Results for crystals of space group I4/mmm: Fermi velocity and density of states near the Fermi level

The calculations used PBE as implemented in Elk 10.4.9. They were carried out for 11 crystals of space group I4/mmm. The table gives the resulting Fermi velocity and density of states near the Fermi level. The calculations used structures relaxed earlier with PBEsol. Mean atomic masses come from the formulas alone. No calculation was needed for them.

```
crystal	mean atomic mass (u)	mean Fermi velocity (×10⁵ m/s)	DOS within 0.2 eV of the Fermi level (states/eV per atom)
NbAl2	49.0	4.382	0.728
TiAl3	32.2	4.653	0.430
In	114.8	15.325	0.439
RuGe2	82.1	3.750	0.930
GaIn2	99.8	11.446	0.395
CoGe2	68.1	4.970	0.571
VSi2	35.7	5.051	0.401
Li3In	33.9	7.395	0.376
Li3Zn	21.5	8.266	0.388
HfNi2	98.6	3.330	0.770
Zr2Zn	82.6	3.311	1.082
```

No crystal in the table exceeds the Fermi velocity of In, which is 15.325 ×10⁵ m/s. None falls below that of Zr2Zn, which is 3.311 ×10⁵ m/s. Crystals with a higher Fermi velocity mostly have a lower density of states near the Fermi level. In and Li3In go against this tendency. In has the higher Fermi velocity, 15.325 ×10⁵ m/s against 7.395 ×10⁵ m/s. Yet its density of states near the Fermi level is higher, 0.439 states/eV per atom against 0.376 states/eV per atom. The mean Fermi velocity is 11.389 ×10⁵ m/s for the 3 crystals that contain indium. For the rest it is 4.714 ×10⁵ m/s. The Fermi velocity is almost equal for HfNi2 and Zr2Zn, at 3.330 ×10⁵ m/s and 3.311 ×10⁵ m/s. The density of states near the Fermi level is not. It is 0.770 states/eV per atom for HfNi2 and 1.082 states/eV per atom for Zr2Zn.